**Results for crystals that contain lithium: longitudinal speed of sound and Young's modulus**

The following 18 crystals that contain lithium are shown with longitudinal speed of sound and Young's modulus. The calculations used PET-OMAD-S and were run in UPET 0.3.1.

<table>
<tr><th>crystal</th><th>longitudinal speed of sound (km/s)</th><th>Young's modulus (GPa)</th></tr>
<tr><td>Li3NbTe2S2 (Cmm2)</td><td>2.3</td><td>11</td></tr>
<tr><td>CsLi3S2 (P-3m1)</td><td>2.7</td><td>10</td></tr>
<tr><td>LiGaSe2 (R3m)</td><td>3.6</td><td>40</td></tr>
<tr><td>Li4IBr3 (Pm-3m)</td><td>3.7</td><td>43</td></tr>
<tr><td>Li2Al2TeSe3 (C2)</td><td>3.9</td><td>41</td></tr>
<tr><td>LiAg7 (Fm-3m)</td><td>3.9</td><td>98</td></tr>
<tr><td>LiMg2Pt (Heusler)</td><td>4.3</td><td>89</td></tr>
<tr><td>LiPt3 (Cu3Au type)</td><td>4.4</td><td>262</td></tr>
<tr><td>LiScTeS (Pmm2)</td><td>4.9</td><td>82</td></tr>
<tr><td>NaLiN2O6 (R-3)</td><td>5.0</td><td>46</td></tr>
<tr><td>Li2ZrF6 (P-31m)</td><td>5.4</td><td>90</td></tr>
<tr><td>NaLiH4N2 (Fdd2)</td><td>5.4</td><td>37</td></tr>
<tr><td>Li8SeS3 (Pm-3m)</td><td>6.2</td><td>71</td></tr>
<tr><td>LiAl (Fd-3m)</td><td>7.1</td><td>79</td></tr>
<tr><td>LiNiH2 (P4/mmm)</td><td>7.5</td><td>223</td></tr>
<tr><td>Li2NbVO6 (R-3)</td><td>8.0</td><td>238</td></tr>
<tr><td>LiCuB2C2 (Imm2)</td><td>8.2</td><td>204</td></tr>
<tr><td>Li4Al3GaC4 (P-43m)</td><td>9.7</td><td>284</td></tr>
</table>

Where the Young's modulus is higher, the longitudinal speed of sound is mostly higher as well. This does not hold for LiAg7 and NaLiH4N2. LiAg7 has the higher Young's modulus of the two, 98 GPa against 37 GPa. Its longitudinal speed of sound of 3.9 km/s is lower than the 5.4 km/s of NaLiH4N2. The longitudinal speed of sound is highest for Li4Al3GaC4 (9.7 km/s) and lowest for Li3NbTe2S2 (2.3 km/s).